**Results: band gaps of crystals of space group R3m**

This section reports the band gaps of 6 crystals of space group R3m. The values were calculated with VASP, using PBE+D3(BJ). All structures were relaxed beforehand with PBEsol, and these geometries were kept for the present calculations. The mean atomic mass listed for each crystal is fixed by its formula rather than computed.

```
crystal   mean atomic mass (u)  band gap (eV)
Ga2SbAs                  84.03            0.0
Zn5Se4S                  67.48            1.4
InTlPN                   91.05            0.0
Mg5TeS4                  37.74            1.2
Mg2Zn3O5                 32.47            1.3
SiSn9                   109.65            0.0
```

When the crystals are compared in pairs, the one with the higher mean atomic mass usually has the smaller band gap. A counterexample is Zn5Se4S, whose mean atomic mass (67.48 u) is higher than that of Mg5TeS4 (37.74 u) but whose band gap (1.4 eV) is larger than the value for Mg5TeS4 (1.2 eV).